For 15 crystals that contain lithium, the formation energy, elastic constant C13 and volume per atom were calculated with PET-OMAD-S in UPET 0.3.1, and the table gathers the results.

```json
[
  {"crystal": "Li3Bi", "structure": "P6_3/mmc", "formation energy (eV/atom)": -0.554, "C13 (GPa)": 2, "volume per atom (Å³)": 20.595},
  {"crystal": "CsLi3S2", "structure": "P-3m1", "formation energy (eV/atom)": -1.009, "C13 (GPa)": 7, "volume per atom (Å³)": 31.197},
  {"crystal": "Li2MgBi", "structure": "P4/mmm", "formation energy (eV/atom)": -0.366, "C13 (GPa)": 10, "volume per atom (Å³)": 20.496},
  {"crystal": "Li4Au", "structure": "R-3m", "formation energy (eV/atom)": -0.150, "C13 (GPa)": 11, "volume per atom (Å³)": 17.546},
  {"crystal": "LiZnH2", "structure": "P4/mmm", "formation energy (eV/atom)": -0.027, "C13 (GPa)": 19, "volume per atom (Å³)": 8.960},
  {"crystal": "LiAsSe2", "structure": "R3m", "formation energy (eV/atom)": -0.516, "C13 (GPa)": 19, "volume per atom (Å³)": 20.630},
  {"crystal": "Li4CdPdPb2", "structure": "R3m", "formation energy (eV/atom)": -0.364, "C13 (GPa)": 21, "volume per atom (Å³)": 18.234},
  {"crystal": "LiAuSe", "structure": "P4/mmm", "formation energy (eV/atom)": -0.315, "C13 (GPa)": 21, "volume per atom (Å³)": 21.767},
  {"crystal": "NaLiAl2Se4", "structure": "P4/mmm", "formation energy (eV/atom)": -0.715, "C13 (GPa)": 23, "volume per atom (Å³)": 18.942},
  {"crystal": "NaLiSc2S4", "structure": "P4/mmm", "formation energy (eV/atom)": -1.659, "C13 (GPa)": 27, "volume per atom (Å³)": 17.741},
  {"crystal": "Li2PbAsP", "structure": "P4mm", "formation energy (eV/atom)": -0.089, "C13 (GPa)": 28, "volume per atom (Å³)": 20.989},
  {"crystal": "LiAg2", "structure": "CdI2 type", "formation energy (eV/atom)": -0.101, "C13 (GPa)": 29, "volume per atom (Å³)": 16.007},
  {"crystal": "LiIn2AgSe4", "structure": "I-4", "formation energy (eV/atom)": -0.603, "C13 (GPa)": 35, "volume per atom (Å³)": 26.543},
  {"crystal": "LiSbS3", "structure": "R3c", "formation energy (eV/atom)": -0.395, "C13 (GPa)": 39, "volume per atom (Å³)": 19.881},
  {"crystal": "LiIn2AgS4", "structure": "I-4", "formation energy (eV/atom)": -0.692, "C13 (GPa)": 40, "volume per atom (Å³)": 23.130}
]
```

Of all the crystals listed, LiIn2AgS4 has the highest elastic constant C13 (40 GPa) and Li3Bi the lowest elastic constant C13 (2 GPa). As far as this table goes, elastic constant C13 and volume per atom appear unrelated. Those that contain silver, 3 in all, reach a mean elastic constant C13 of 35 GPa, while the remaining crystals average 19 GPa.